**Calculated volume per atom and density for crystals that contain indium**

Here are 8 crystals that contain indium together with their volume per atom and density. These values are calculated, not measured: the method is PET-OMAD-S, and the program is UPET. The mean atomic mass listed here follows from the formula and does not depend on the calculations.

```
crystal	mean atomic mass (u)	volume per atom (Å³)	density (g/cm³)
YAl4InN6 (Cm)	33	12.135	4.51
YSc2In2N5 (I4mm)	48	12.415	6.40
AlInP2 (Cm)	51	22.755	3.72
In4AgAu2Sn3 (Amm2)	132	22.779	9.60
Al4InAs3P2 (R3m)	51	22.836	3.70
Al2In2SbAs2P (Pmm2)	73	26.095	4.66
In2AuSb3 (Imm2)	132	32.335	6.78
In2BiSb (R3m)	140	36.221	6.42
```

As a rule, volume per atom and mean atomic mass move together in this table. A larger volume per atom tends to come with a higher mean atomic mass, though not in every case. A departure from this is found for Al2In2SbAs2P and In4AgAu2Sn3. Although the volume per atom of Al2In2SbAs2P is larger (26.095 Å³ versus 22.779 Å³), its mean atomic mass is lower (73 u versus 132 u). As always with such calculations, they do not show whether all of these crystals can be made, and some have only been studied on paper.